Table of volume per atom and density for elemental crystals

For 12 elemental crystals we computed the volume per atom and density with rVV10 in the unnamed plane-wave code, and the results are collected in the table.

<table>
<tr><th>crystal</th><th>volume per atom (Å³)</th><th>density (g/cm³)</th></tr>
<tr><td>Te (Pm-3m)</td><td>33.86</td><td>6.257</td></tr>
<tr><td>C (diamond)</td><td>5.76</td><td>3.465</td></tr>
<tr><td>N (C2/c)</td><td>19.89</td><td>1.169</td></tr>
<tr><td>Sn (diamond)</td><td>37.36</td><td>5.277</td></tr>
<tr><td>O (P4_2/mnm)</td><td>17.47</td><td>1.520</td></tr>
<tr><td>S (P4_2/mnm)</td><td>23.35</td><td>2.280</td></tr>
<tr><td>Sn (Pm-3m)</td><td>30.41</td><td>6.483</td></tr>
<tr><td>Ge (diamond)</td><td>24.41</td><td>4.941</td></tr>
<tr><td>Se (P4_2/mnm)</td><td>28.47</td><td>4.606</td></tr>
<tr><td>Se (P3_121)</td><td>26.77</td><td>4.899</td></tr>
<tr><td>C (Fmmm)</td><td>8.96</td><td>2.225</td></tr>
<tr><td>Te (P3_121)</td><td>35.54</td><td>5.962</td></tr>
</table>

Crystals with a higher density tend to have a larger volume per atom as well, though this is not a strict rule. Compare C (diamond) with N. Although C (diamond) has a higher density (3.465 g/cm³ versus 1.169 g/cm³), its volume per atom is smaller (5.76 Å³ versus 19.89 Å³). A useful rule: divide the mean atomic mass by the volume per atom to get the density. With u and Å³ as units, multiply by 1.6605 to obtain g/cm³. Among these crystals, C (diamond) has the smallest volume per atom, 5.76 Å³, while Sn (diamond) has the largest volume per atom, 37.36 Å³.